Computed volume per atom, effective hole mass and formation energy for crystals that contain boron

Calculated values, PBE in VASP: volume per atom, effective hole mass and formation energy for 15 crystals that contain boron, one row per crystal.

```
crystal,structure,volume per atom (Å³),hole mass (mₑ),formation energy (eV/atom)
B4Sb3P,Amm2,16.6,0.224,0.286
GaIn2BP4,P-4m2,20.8,0.164,-0.062
In2BN3,Cmc2_1,11.7,0.902,-0.109
Al2GaB3P6,Cm,16.1,0.323,-0.200
B5P4N,R3m,10.6,0.337,-0.295
KBH4,F-43m,12.6,1.678,-0.393
Al5BP6,Cm,19.2,0.411,-0.468
Cs4GaB3Se12,P1,32.2,1.623,-0.635
Cs4Ga3BSe12,P1,34.5,1.976,-0.745
Al3Ga2BN6,P3m1,10.3,0.676,-0.873
Al2GaBN4,Ama2,9.6,0.603,-0.945
Al4GaBN6,P3m1,10.1,0.726,-1.039
GePbB2O6,R-3,11.4,1.937,-1.953
SnPbB2O6,R-3,12.6,1.931,-1.983
NaLi7B4O10,P1,9.8,2.925,-2.262
```

On the whole the formation energy falls as the effective hole mass rises, with some exceptions. I note KBH4 as an exception. Against Al2GaBN4, it has the larger effective hole mass (1.678 mₑ against 0.603 mₑ), while its formation energy is higher (-0.393 eV/atom against -0.945 eV/atom). Mean effective hole mass: 2.264 mₑ over the 3 crystals that contain oxygen, 0.804 mₑ over all others.

A caveat: calculations of this kind don't show which of these crystals can be made, and a few exist only in theory.